The table below lists the density and Poisson's ratio of 6 crystals that contain chlorine, calculated with PBEsol+D3(BJ) in SIESTA 5.4.2.

| crystal | structure | density (g/cm³) | Poisson's ratio |
|---|---|---|---|
| NaCl | rock salt | 2.3 | 0.25 |
| Na4BrCl3 | Pm-3m | 2.6 | 0.26 |
| Na2BrCl | P4/mmm | 2.9 | 0.27 |
| Na4Br3Cl | Pm-3m | 3.2 | 0.26 |
| CuCl | zinc blende | 4.5 | 0.46 |
| CuCl | rock salt | 5.4 | 0.43 |

A higher density tends to go with a higher Poisson's ratio, although the relation is not strict. Against this tendency, the Poisson's ratio of Na4Br3Cl is lower than that of Na2BrCl, 0.26 as opposed to 0.27, even though Na4Br3Cl has the higher density of the two (3.2 g/cm³ as opposed to 2.9 g/cm³).